# The band gaps of crystals that contain aluminium

For this report, the band gaps of 9 crystals that contain aluminium were calculated with HSE03 using the unnamed code, and the results are collected in the following table. The geometries were not relaxed as part of these calculations, but had been relaxed beforehand with PBEsol. Unlike the other columns, the mean atomic mass was not calculated but taken from the formula of each crystal.

```
crystal     structure  mean atomic mass (u)  band gap (eV)
Al3SbAsN         P3m1                    49          0.000
AlGaSbP        P222_1                    62          0.899
AlIn3Sb3As        R3m                   101          0.566
SrLaAlO4         I4mm                    45          4.333
Al2CuAgS4         I-4                    44          2.813
AlGa5As3P3         Pm                    58          1.706
AlGa4As5          R3m                    68          1.405
AlSb2As3         P3m1                    83          0.000
Al5As3P2          R3m                    42          1.854
```

A mean band gap of 0.366 eV is found for the 4 crystals that contain antimony, against 2.422 eV for all the others. The mean atomic mass and the band gap appear to be inversely linked, since a higher mean atomic mass generally comes with a smaller band gap in this set. One exception can be seen when comparing AlGa4As5 with Al3SbAsN. Although AlGa4As5 has the higher mean atomic mass (68 u against 49 u), its band gap of 1.405 eV is larger than that of Al3SbAsN, which is 0.000 eV.